## Densities of states near the Fermi level in a set of crystals that contain sulfur

The following table holds calculated values. It gives the densities of states near the Fermi level for 8 crystals that contain sulfur. The calculations used PBE+D4 in CP2K. All structures had already been relaxed with PBE+D3(BJ). This is a different method from the one used for the values. The mean atomic mass is not a result of the calculations. It follows from the formula of each crystal.

| crystal | mean atomic mass (u) | DOS within 0.2 eV of the Fermi level (states/eV per atom) |
|---|---|---|
| AlAuSeS (R3m) | 83.7 | 0.129 |
| AuBiSeS (R3m) | 129.2 | 0.260 |
| AuSbSeS (R3m) | 107.4 | 0.709 |
| Ga2Ag2Se3S (P3m1) | 78.0 | 0.406 |
| GaAuSeS (R3m) | 94.4 | 0.182 |
| GaCuSeS (P3m1) | 61.1 | 0.507 |
| Ga2Hg2Se3S (P3m1) | 101.2 | 0.579 |
| GaAgSeS (P3m1) | 72.2 | 0.551 |

No crystal in the table has a density of states near the Fermi level above that of AuSbSeS, which is 0.709 states/eV per atom. None has a density of states near the Fermi level below that of AlAuSeS, which is 0.129 states/eV per atom. No clear link between the mean atomic mass and the density of states near the Fermi level appears in this table. Of the crystals in the table, 4 contain gold. For these, the density of states near the Fermi level averages 0.320 states/eV per atom. For the rest, it averages 0.511 states/eV per atom.